This table collects calculated volume per atom and shear modulus for 9 crystals that contain zinc, obtained with SevenNet-0 in SevenNet.

| crystal | structure | volume per atom (Å³) | shear modulus (GPa) |
|---|---|---|---|
| MgZnGe4O10 | Amm2 | 11.084 | 64 |
| TiZn2Co | P4/mmm | 13.423 | 46 |
| MgZnCd2O4 | R3m | 14.606 | 27 |
| Zn2Al3 | C2/m | 16.186 | 9 |
| Mg3ZnS4 | Pm-3m | 17.569 | 36 |
| Zn2SeS | R3m | 21.887 | 26 |
| MgZnCd2S4 | R3m | 23.841 | 19 |
| MgHfZnSe4 | C2/m | 24.224 | 13 |
| ZnBeHg2Te4 | Pmm2 | 30.892 | 12 |

The highest shear modulus in the table belongs to MgZnGe4O10 (64 GPa), the lowest to Zn2Al3 (9 GPa). Where the shear modulus is higher, the volume per atom is usually smaller. Against this tendency, MgZnCd2S4 combines a higher shear modulus than Zn2Al3 (19 GPa against 9 GPa) with a volume per atom that is larger (23.841 Å³ against 16.186 Å³).